# Point defects in crystals that contain molybdenum, substitution energy and density of states near the Fermi level

For each of 8 point defects in crystals that contain molybdenum, the substitution energy and density of states near the Fermi level were calculated with LDA, using VASP 6.6.1, and are entered in the table.

| crystal | crystal structure | defect | substitution energy (eV) | DOS within 0.4 eV of the Fermi level (states/eV per atom) |
|---|---|---|---|---|
| WMoB4 | R3m | S-doped, cell of 24 atoms | 2.059 | 0.26 |
| Al10WMo | P312 | Sn-doped, cell of 36 atoms | 0.958 | 0.20 |
| MoSiC2 | P3m1 | N-doped, cell of 32 atoms | -2.165 | 0.36 |
| CrWMo2N4 | P-3m1 | In-doped, cell of 32 atoms | 4.123 | 0.46 |
| TaWMo3P5 | P3m1 | B-doped, cell of 40 atoms | 1.278 | 0.38 |
| Mo | bcc | W-doped, cell of 32 atoms | -0.013 | 0.63 |
| MoN | P6_3mc | In-doped, cell of 32 atoms | 4.038 | 0.40 |
| Al10CoMo | R-3 | Ga-doped, cell of 48 atoms | 1.667 | 0.47 |

The highest substitution energy in the table is that of In-doped CrWMo2N4 (4.123 eV), the lowest that of N-doped MoSiC2 (-2.165 eV). No clear trend links the density of states near the Fermi level to the substitution energy here.

Note on defects: neutral, and energies for atoms swapped with the pure elements.